A table of distance to the site's neighbours, change in volume per atom and maximum gap near the Fermi level for barium-doped crystals

What the table holds is the distance to the site's neighbours, change in volume per atom and maximum gap near the Fermi level of 20 barium-doped crystals, and every value comes from an r2SCAN calculation run in VASP 6.6.1.

\begin{tabular}{lrrrrr}
\hline
crystal & crystal structure & defect & mean distance to neighbours (Å) & change in volume (\%) & max. gap near the Fermi level (eV) \\
\hline
CsCd4As3 & P4/mmm & Ba-doped, cell of 32 atoms & 4.13 & -2.73 & 0.35 \\
Rb2KAu3Sb2 & R-3m & Ba-doped, cell of 32 atoms & 4.06 & -1.28 & 0.97 \\
K4CdAs2 & R-3m & Ba-doped, cell of 28 atoms & 3.77 & -0.27 & 0.95 \\
K4HgP2 & R-3m & Ba-doped, cell of 28 atoms & 3.68 & -0.14 & 1.27 \\
Rb2SnBr6 & Fm-3m & Ba-doped, cell of 36 atoms & 3.65 & -1.31 & 2.40 \\
Rb2ZnNiCl6 & P-3m1 & Ba-doped, cell of 30 atoms & 3.46 & -1.97 & 2.15 \\
Rb2PdCl6 & Fm-3m & Ba-doped, cell of 36 atoms & 3.39 & -2.20 & 1.41 \\
RbYS2 & R-3m & Ba-doped, cell of 28 atoms & 3.22 & -1.46 & 2.60 \\
SrCl2 & fluorite & Ba-doped, cell of 24 atoms & 3.13 & 1.87 & 5.87 \\
SrS & rock salt & Ba-doped, cell of 32 atoms & 3.11 & 1.28 & 2.87 \\
Sr2ZrTiO6 & I4/m & Ba-doped, cell of 30 atoms & 2.88 & 1.23 & 3.03 \\
KMgH3 & cubic perovskite & Ba-doped, cell of 40 atoms & 2.78 & 3.42 & 3.03 \\
LaCrO3 & R-3c & Ba-doped, cell of 40 atoms & 2.77 & 0.11 & 2.28 \\
K2MoO4 & C2/m & Ba-doped, cell of 28 atoms & 2.73 & 0.81 & 3.56 \\
SrAu2O4 & I4\_1/a & Ba-doped, cell of 28 atoms & 2.73 & 2.24 & 1.76 \\
LaNbO4 & C2/c & Ba-doped, cell of 24 atoms & 2.68 & 3.21 & 4.16 \\
Hf3N4 & I-43d & Ba-doped, cell of 28 atoms & 2.67 & 10.59 & 1.70 \\
CaWO4 & I4\_1/a & Ba-doped, cell of 24 atoms & 2.65 & 7.03 & 4.61 \\
YClO & P4/nmm & Ba-doped, cell of 24 atoms & 2.63 & 7.69 & 5.41 \\
LiTaO3 & R3c & Ba-doped, cell of 40 atoms & 2.46 & 4.58 & 2.41 \\
\hline
\end{tabular}

If we look down the distance to the site's neighbours column, Ba-doped CsCd4As3 has the largest distance to the site's neighbours, 4.13 Å, while Ba-doped LiTaO3 has the smallest distance to the site's neighbours, 2.46 Å. Most of the time, the crystal with the larger change in volume per atom is the one with the smaller distance to the site's neighbours.

Take Ba-doped Rb2KAu3Sb2 and Ba-doped Rb2PdCl6, though. The change in volume per atom of Ba-doped Rb2KAu3Sb2 is larger, -1.28 % to -2.20 %, but its distance to the site's neighbours, at 4.06 Å, is larger than the 3.39 Å of Ba-doped Rb2PdCl6. If we take just the 8 crystals that contain oxygen, their distance to the site's neighbours averages 2.69 Å, against 3.42 Å for the other crystals.